A look at effective electron mass and band gap in crystals that contain cadmium

None of the values below were measured. The effective electron mass and band gap of these 9 crystals that contain cadmium were calculated with r2SCAN in VASP 6.6.1. The structures themselves come from an earlier relaxation with PBEsol. Unlike the other columns, the mean atomic mass needs no calculation, since the formula alone fixes it.

```
crystal      structure  electron mass (mₑ)  mean atomic mass (u)  band gap (eV)
CdP2O6           P-31m                0.37                  30.0           4.86
Mg4ZnCdO6        P-3m1                0.45                  30.9           2.79
Mg2ZnCdS2O2         Pm                0.24                  40.3           1.86
Mg3CdO4           P3m1                0.39                  31.2           1.65
MnCdSeS             Cm                0.24                  69.6           1.62
ZnCdGe4O10        Amm2                0.23                  39.3           1.53
Cd5PbSe3S3          Cm                0.22                  91.9           1.21
Cd4Te2SeS           Pm                0.11                 102.0           0.61
Cd2HgTe2Se        P3m1                0.04                 126.6           0.32
```

Looking at effective electron mass alone, Mg4ZnCdO6 leads with 0.45 mₑ, and Cd2HgTe2Se trails with 0.04 mₑ. As a rule, band gap and effective electron mass rise together in this table.

CdP2O6 and Mg4ZnCdO6 go against this tendency. CdP2O6 has the larger band gap (4.86 eV against 2.79 eV), yet its effective electron mass is smaller than that of Mg4ZnCdO6: 0.37 mₑ compared with 0.45 mₑ. For effective electron mass, the 4 crystals that contain selenium average 0.15 mₑ, against 0.34 mₑ for the others.